The entries of the following table give the band gaps of 10 crystals that contain tin, as computed with RPBE in ABINIT 10.8.3. Structural relaxation had been carried out with PBEsol before the properties were calculated. Unlike the other columns, the mean atomic mass does not come from the calculations. It is fixed by the formula of each crystal.

```
crystal           structure  band gap (eV)  mean atomic mass (u)
HgSn3              P6_3/mmc            0.0                139.18
SnPbO3     cubic perovskite            1.6                 74.78
SnC             zinc blende            0.8                 65.36
Hf3SnO8               P-4m2            2.8                 65.18
Si3Sn                  Pmma            0.0                 50.74
GeSnO3     cubic perovskite            1.9                 47.87
SrCaSn2O6              Amm2            1.5                 46.11
Si5Sn                  Imm2            0.4                 43.19
SnSiO4                   P2            2.9                 35.13
SnH4                   Cmcm            0.0                 24.55
```

Averaged over the 5 crystals that contain oxygen, the band gap is 2.1 eV, compared with 0.2 eV for the others. No clear relation between the band gap and the mean atomic mass is apparent in this table.